## Table: bulk modulus and shear modulus for crystals of space group Pm

Here we collect 9 crystals of space group Pm and their bulk modulus and shear modulus. Every value was calculated with PET-OMat-S, using UPET.

```
crystal	bulk modulus (GPa)	shear modulus (GPa)
Cd10Te3Se5S2	42	14.8
GaIn7Sb2As6	45	23.8
In6SbAsP4	51	27.1
Si3Ge2PbC2	66	36.2
Si7Pb	73	45.3
HfV3Si4	165	89.5
Co2Ni4PtIrSi8	176	75.5
CoPtSi2	183	83.4
ZrHf3Nb2C3N3	247	150.4
```

Of all crystals in the table, ZrHf3Nb2C3N3 has the highest shear modulus (150.4 GPa) and Cd10Te3Se5S2 the lowest shear modulus (14.8 GPa). There is a rough trend that the bulk modulus is higher where the shear modulus is higher. HfV3Si4 and Co2Ni4PtIrSi8 do not follow this. The shear modulus of HfV3Si4 is higher (89.5 GPa versus 75.5 GPa), but its bulk modulus of 165 GPa is lower than the 176 GPa of Co2Ni4PtIrSi8.